The table below lists bulk modulus, shear modulus and elastic constant C13 for 8 crystals that contain bismuth, calculated with PET-MAD-S 1.6 in UPET 0.3.1. Mean atomic mass is fixed by composition and is listed for reference, not as a result.

```
crystal              bulk modulus (GPa)  shear modulus (GPa)  mean atomic mass (u)  C13 (GPa)
In2BiAs (P-4m2)                   54.09                 17.6                 128.4       40.0
Rb2AgBiCl6 (P4/mmm)               24.48                  8.3                  70.0       11.0
Cs2CuBiCl6 (P4/mmm)               30.21                 12.6                  75.1       20.9
Ti4AlBiC2 (P-6m2)                125.59                 76.5                  56.4       52.8
Ag2SnBi (P-6m2)                   63.77                  3.6                 135.9       58.6
InBiN2 (P4/mmm)                  151.49                 84.0                  88.0       96.4
Al8Bi4As3P (R3m)                  54.26                 29.6                  81.7       30.1
BaLiBi (P-6m2)                    24.44                 19.4                 117.8        8.7
```

The highest elastic constant C13 in the table belongs to InBiN2 (96.4 GPa), the lowest to BaLiBi (8.7 GPa). As a rule, elastic constant C13 and bulk modulus go up together here: a higher elastic constant C13 mostly comes with a higher bulk modulus. Compare In2BiAs with Al8Bi4As3P: elastic constant C13 40.0 GPa against 30.1 GPa, so In2BiAs has the higher elastic constant C13. Its bulk modulus, 54.09 GPa, is still lower than the 54.26 GPa of Al8Bi4As3P.